## A table of outward shift of the neighbours and gap between filled and empty levels for point defects in crystals that contain silicon

The table below lists the outward shift of the neighbours and gap between filled and empty levels of 8 point defects in crystals that contain silicon, all calculated with r2SCAN in VASP 6.6.1.

\begin{tabular}{lrrrr}
\hline
crystal & crystal structure & defect & mean outward shift of neighbours (Å) & gap between filled and empty levels (eV) \\
\hline
Co4Si3Ge & R3 & Ge-on-Si antisite, cell of 32 atoms & 0.025 & 0.00 \\
SnSiO4 & P-42\_1m & Sn-on-Si antisite, cell of 24 atoms & 0.173 & 3.13 \\
Si3Ge5 & Cm & Ge vacancy (site 1 of 5), cell of 31 atoms & -0.030 & 0.00 \\
Mg2SiGeO6 & Cm & Mg vacancy (6-fold site), cell of 29 atoms & 0.185 & 1.19 \\
SiSn & Imm2 & Si vacancy, cell of 31 atoms & -0.251 & 0.00 \\
MgSiP2O8 & Amm2 & P vacancy (site 2 of 2), cell of 23 atoms & -0.055 & 0.62 \\
HfSi4C5 & I-4 & Si-on-C antisite (next to 1 Hf and 3 Si), cell of 40 atoms & 0.336 & 1.33 \\
AlSiP3 & Pnma & P-on-Si antisite, cell of 40 atoms & -0.008 & 0.00 \\
\hline
\end{tabular}

Of all the entries, the Si-on-C antisite in HfSi4C5 reaches the largest outward shift of the neighbours and the Si vacancy in SiSn the smallest outward shift of the neighbours, at 0.336 Å and -0.251 Å respectively. On the whole, a larger outward shift of the neighbours goes with a larger gap between filled and empty levels in this table. The Ge-on-Si antisite in Co4Si3Ge and the P vacancy in MgSiP2O8 run against this tendency: the outward shift of the neighbours of the Ge-on-Si antisite in Co4Si3Ge is larger (0.025 Å against -0.055 Å), yet its gap between filled and empty levels is smaller (0.00 eV against 0.62 eV).